## Crystals of space group P6_3/mmc: longitudinal speed of sound, mean nearest-neighbour distance, elastic constant C33 and elastic constant C44

The table gives calculated longitudinal speed of sound, mean nearest-neighbour distance, elastic constant C33 and elastic constant C44 for 15 crystals of space group P6_3/mmc. The calculations were done in UPET at the PET-OMAD-S level.

```json
[
  {"crystal": "KNa2", "longitudinal speed of sound (km/s)": 2.9, "mean nearest-neighbour distance (Å)": 3.86, "C33 (GPa)": 9, "C44 (GPa)": 1.4},
  {"crystal": "KLiTe", "longitudinal speed of sound (km/s)": 3.3, "mean nearest-neighbour distance (Å)": 3.02, "C33 (GPa)": 19, "C44 (GPa)": 13.3},
  {"crystal": "KHgAs", "longitudinal speed of sound (km/s)": 3.0, "mean nearest-neighbour distance (Å)": 2.94, "C33 (GPa)": 26, "C44 (GPa)": 10.9},
  {"crystal": "BaAuSb", "longitudinal speed of sound (km/s)": 3.2, "mean nearest-neighbour distance (Å)": 3.02, "C33 (GPa)": 55, "C44 (GPa)": 23.4},
  {"crystal": "Na3P", "longitudinal speed of sound (km/s)": 5.0, "mean nearest-neighbour distance (Å)": 2.87, "C33 (GPa)": 60, "C44 (GPa)": 11.1},
  {"crystal": "SrLiP", "longitudinal speed of sound (km/s)": 5.3, "mean nearest-neighbour distance (Å)": 2.74, "C33 (GPa)": 63, "C44 (GPa)": 38.0},
  {"crystal": "SrGa2P2", "longitudinal speed of sound (km/s)": 5.2, "mean nearest-neighbour distance (Å)": 2.55, "C33 (GPa)": 122, "C44 (GPa)": 44.8},
  {"crystal": "MgGa2P2", "longitudinal speed of sound (km/s)": 5.6, "mean nearest-neighbour distance (Å)": 2.46, "C33 (GPa)": 131, "C44 (GPa)": 33.5},
  {"crystal": "Ag3As", "longitudinal speed of sound (km/s)": 3.4, "mean nearest-neighbour distance (Å)": 2.63, "C33 (GPa)": 159, "C44 (GPa)": 9.5},
  {"crystal": "Au", "longitudinal speed of sound (km/s)": 3.1, "mean nearest-neighbour distance (Å)": 2.87, "C33 (GPa)": 195, "C44 (GPa)": 18.0},
  {"crystal": "HfBeSi", "longitudinal speed of sound (km/s)": 6.0, "mean nearest-neighbour distance (Å)": 2.34, "C33 (GPa)": 249, "C44 (GPa)": 134.2},
  {"crystal": "Ti3GaC2", "longitudinal speed of sound (km/s)": 7.6, "mean nearest-neighbour distance (Å)": 2.21, "C33 (GPa)": 272, "C44 (GPa)": 117.8},
  {"crystal": "Ti2Sn", "longitudinal speed of sound (km/s)": 5.3, "mean nearest-neighbour distance (Å)": 2.73, "C33 (GPa)": 274, "C44 (GPa)": 45.5},
  {"crystal": "InAuO2", "longitudinal speed of sound (km/s)": 4.3, "mean nearest-neighbour distance (Å)": 2.07, "C33 (GPa)": 326, "C44 (GPa)": 22.2},
  {"crystal": "MoN2", "longitudinal speed of sound (km/s)": 8.8, "mean nearest-neighbour distance (Å)": 1.60, "C33 (GPa)": 852, "C44 (GPa)": 199.5}
]
```

Crystals with a higher elastic constant C44 mostly also have a higher longitudinal speed of sound. BaAuSb and Na3P depart from this pattern. The elastic constant C44 is higher for BaAuSb (23.4 GPa) than for Na3P (11.1 GPa), yet the longitudinal speed of sound of BaAuSb, at 3.2 km/s, is lower than the 5.0 km/s found for Na3P. For the 3 crystals in the table that contain potassium, the mean elastic constant C44 comes to 8.5 GPa. For all the others it is 58.1 GPa.